### Table of computed defect formation energy, gap between filled and empty levels and outward shift of the neighbours for point defects in crystals that contain selenium

The table below lists the defect formation energy, gap between filled and empty levels and outward shift of the neighbours of 9 point defects in crystals that contain selenium. All values were calculated with optB88-vdW in CP2K.

| crystal | crystal structure | defect | defect formation energy (eV) | gap between filled and empty levels (eV) | mean outward shift of neighbours (Å) |
|---|---|---|---|---|---|
| GeSnSe2 | Pmc2_1 | Ge vacancy, cell of 31 atoms | 1.80 | 0.000 | 0.04 |
| Pb4TeSe3 | Cmmm | Se-on-Pb antisite (next to 4 Se and 2 Te), cell of 32 atoms | 2.10 | 0.036 | 0.00 |
| Sb2TeSe2 | R3m | Sb vacancy (next to 3 Se and 3 Te), cell of 34 atoms | 1.98 | 0.000 | −0.01 |
| Sb4Te2Se3S | Cm | S-on-Se antisite (site 1 of 3), cell of 30 atoms | −0.11 | 0.396 | −0.04 |
| WMoSe4 | P-6m2 | Se vacancy (next to 3 W), −1.6% biaxial strain in the (0001) plane, cell of 23 atoms | 2.46 | 0.672 | −0.09 |
| PdSeS | P2_1/c | Pd-on-Se antisite, cell of 24 atoms | 0.99 | 0.000 | −0.12 |
| Zn2Hg2SeS3 | P3m1 | S vacancy (next to 1 Hg and 3 Zn), cell of 31 atoms | 2.01 | 0.020 | −0.17 |
| W3MoTe3Se5 | P3m1 | Te vacancy (site 1 of 3), cell of 35 atoms | 1.90 | 0.104 | −0.23 |
| BaSe3 | P-42_1m | Se vacancy (6-fold site), cell of 31 atoms | 0.94 | 0.735 | −0.73 |

Of all the entries, the Se vacancy in WMoSe4 shows the highest defect formation energy (2.46 eV), while the S-on-Se antisite in Sb4Te2Se3S shows the lowest defect formation energy (−0.11 eV). In the present set, the defect formation energy offers no clear indication of the outward shift of the neighbours. On average, the defect formation energy is 0.96 eV for the 3 crystals that contain sulfur and 1.86 eV for the others. The defects are treated as neutral, and their energies refer to the exchange of atoms with the pure elements.